### Computed mean nearest-neighbour distance and density of states near the Fermi level across crystals that contain tellurium

This section collects mean nearest-neighbour distance and density of states near the Fermi level for 14 crystals that contain tellurium. The values are results of LDA calculations carried out with CP2K 2026.2. Only the mean atomic mass is not a calculated quantity here. It is fixed by the formula.

```
crystal            mean atomic mass (u)  mean nearest-neighbour distance (Å)  DOS within 0.2 eV of the Fermi level (states/eV per atom)
SbTe (rock salt)                 124.68                                 3.11                                                        0.6
NiTe (R3m)                        93.15                                 2.51                                                        0.6
Sn2TeSe2S (P3m1)                  92.50                                 2.75                                                        0.5
InGeSbTe4 (I-4m2)                117.09                                 2.94                                                        0.4
Ga2TeS (P4/mmm)                   74.78                                 2.75                                                        0.3
SnBiSbTe4 (R3m)                  137.12                                 3.06                                                        0.3
MgHgTeSe (P4/mmm)                107.87                                 2.87                                                        0.3
Sc2Bi2Te3 (R-3m)                 127.24                                 2.89                                                        0.3
In2TeSeS (R3m)                    93.65                                 2.70                                                        0.2
GePbTeC (R3m)                    104.86                                 2.25                                                        0.2
Al2TeSe2 (R3m)                    67.90                                 2.58                                                        0.2
MgTe2 (R-3m)                      93.17                                 2.84                                                        0.2
AlAgTe2 (P-42_1m)                 97.51                                 2.76                                                        0.1
Ga3InTe4 (P3m1)                  104.30                                 2.60                                                        0.0
```

Of all entries, GePbTeC shows the smallest mean nearest-neighbour distance, 2.25 Å, and SbTe the largest, 3.11 Å. There is a general tendency for the mean atomic mass to be higher in crystals whose mean nearest-neighbour distance is larger. An exception is found in Sn2TeSe2S and GePbTeC. The mean nearest-neighbour distance is 2.75 Å for Sn2TeSe2S and 2.25 Å for GePbTeC, so Sn2TeSe2S has the larger mean nearest-neighbour distance, while its mean atomic mass, 92.50 u, is lower than that of GePbTeC, 104.86 u. The comparison of MgTe2 with Ga3InTe4 also runs against the tendency. Although the mean nearest-neighbour distance of MgTe2 is larger (2.84 Å against 2.60 Å), its mean atomic mass of 93.17 u is lower than the 104.30 u found for Ga3InTe4. The mean nearest-neighbour distance is almost equal for Al2TeSe2 (2.58 Å) and Ga3InTe4 (2.60 Å), whereas the mean atomic mass is 67.90 u for the former and 104.30 u for the latter.